**Density and volume per atom of crystals with the rock-salt structure**

Calculated quantities: density and volume per atom. Set: 7 crystals with the rock-salt structure. Method: r2SCAN+D3(BJ). Program: VASP 6.6.1.

```
crystal  density (g/cm³)  volume per atom (Å³)
PtB                 15.0                 11.40
SnTe                 6.5                 31.65
YSe                  5.8                 23.92
ScCu                 4.8                 18.75
RbCl                 2.9                 35.09
LiF                  2.8                  7.67
NaCl                 2.3                 21.18
```

The values of density and volume per atom in the table are not related in a clear way. To obtain the density in g/cm³, the mean atomic mass in u is divided by the volume per atom in Å³, and the result is multiplied by 1.6605. The largest value of volume per atom is found for RbCl, the smallest for LiF. The two values are 35.09 Å³ and 7.67 Å³.